Calculated maximum shift of a host atom, defect formation energy and outward shift of the neighbours of point defects in crystals that contain germanium

Calculations with SevenNet-0 in SevenNet 0.13.0 supply the maximum shift of a host atom, defect formation energy and outward shift of the neighbours of the 13 point defects in crystals that contain germanium shown below.

```
crystal,crystal structure,defect,max. shift of a host atom (Å),defect formation energy (eV),mean outward shift of neighbours (Å)
Si9Ge5,C2,"Ge vacancy (site 2 of 3), cell of 27 atoms",0.332,2.4,-0.30
Si3Ge3N8,Pm,"Ge vacancy (site 3 of 3), cell of 27 atoms",0.142,8.8,0.09
SiGeSn2,P-4m2,"Si-on-Ge antisite, +0.5% biaxial strain in the (001) plane, cell of 32 atoms",0.060,0.3,-0.06
SiGe5Sn2,P3m1,"Ge-on-Si antisite, cell of 32 atoms",0.087,-0.2,0.06
Si2Ge3Sn,P3m1,"Ge-on-Si antisite (site 1 of 2), cell of 24 atoms",0.042,0.0,0.04
Si3Ge,R3m,"Si vacancy (next to 3 Ge and 1 Si), cell of 27 atoms",0.254,1.5,-0.22
ZrHfGe2O8,P422,"Zr-on-Ge antisite, cell of 24 atoms",0.200,-4.3,0.19
Si2GeN4,I-42d,"Si-on-Ge antisite, cell of 28 atoms",0.099,-2.2,-0.10
SiGe2Sn,R3m,"Sn vacancy, cell of 27 atoms",0.540,0.8,-0.43
SiGeN2O,Cm,"N vacancy (next to 2 Ge and 1 Si), cell of 29 atoms",0.217,2.8,-0.16
SiGe4C5,Cm,"C vacancy (site 2 of 5), cell of 29 atoms",0.205,0.3,-0.14
Si3Ge2Sn2C3,P3m1,"Si-on-Ge antisite (3-fold site), cell of 30 atoms",0.097,0.0,-0.03
Ge7Pb,P3m1,"Pb vacancy, cell of 31 atoms",0.828,0.6,-0.60
```

A tendency is apparent: the maximum shift of a host atom is mostly smaller in those crystals where the outward shift of the neighbours is larger. An exception is found in the Zr-on-Ge antisite in ZrHfGe2O8 and the Si-on-Ge antisite in SiGeSn2. The outward shift of the neighbours of the Zr-on-Ge antisite in ZrHfGe2O8 is larger (0.19 Å against -0.06 Å), but its maximum shift of a host atom, at 0.200 Å, is larger than that of the Si-on-Ge antisite in SiGeSn2, at 0.060 Å.

Each defect is taken to be neutral. In computing its energy, atoms are exchanged with the pure elements.